A table of density of states near the Fermi level and work function for films with (001) faces

I calculated the density of states near the Fermi level and work function of 8 films with (001) faces with LDA, using SIESTA, and the values are collected below. All structures come from an earlier relaxation with PBEsol.

<table>
<tr><th>crystal</th><th>crystal structure</th><th>film</th><th>DOS within 0.2 eV of the Fermi level (states/eV per atom)</th><th>work function (eV)</th></tr>
<tr><td>NiPd(001)</td><td>C2/m</td><td>17.3 Å</td><td>1.6</td><td>5.198</td></tr>
<tr><td>TiMo2(001)</td><td>Fmmm</td><td>6.6 Å</td><td>1.2</td><td>4.806</td></tr>
<tr><td>Ir(001)</td><td>fcc</td><td>17.3 Å</td><td>1.0</td><td>5.644</td></tr>
<tr><td>Hf2NbN3(001)</td><td>Cmcm</td><td>6.7 Å</td><td>0.4</td><td>2.566</td></tr>
<tr><td>NiSi(001)</td><td>P2_13</td><td>4.5 Å</td><td>0.4</td><td>4.864</td></tr>
<tr><td>Ta2NbC3(001)</td><td>Immm</td><td>18.9 Å</td><td>0.4</td><td>4.183</td></tr>
<tr><td>ZrN(001)</td><td>rock salt</td><td>11.4 Å</td><td>0.3</td><td>2.471</td></tr>
<tr><td>CrO2(001)</td><td>P4_2/mnm</td><td>7.2 Å</td><td>0.2</td><td>6.234</td></tr>
</table>

There is no clear pattern connecting the work function with the density of states near the Fermi level in these data.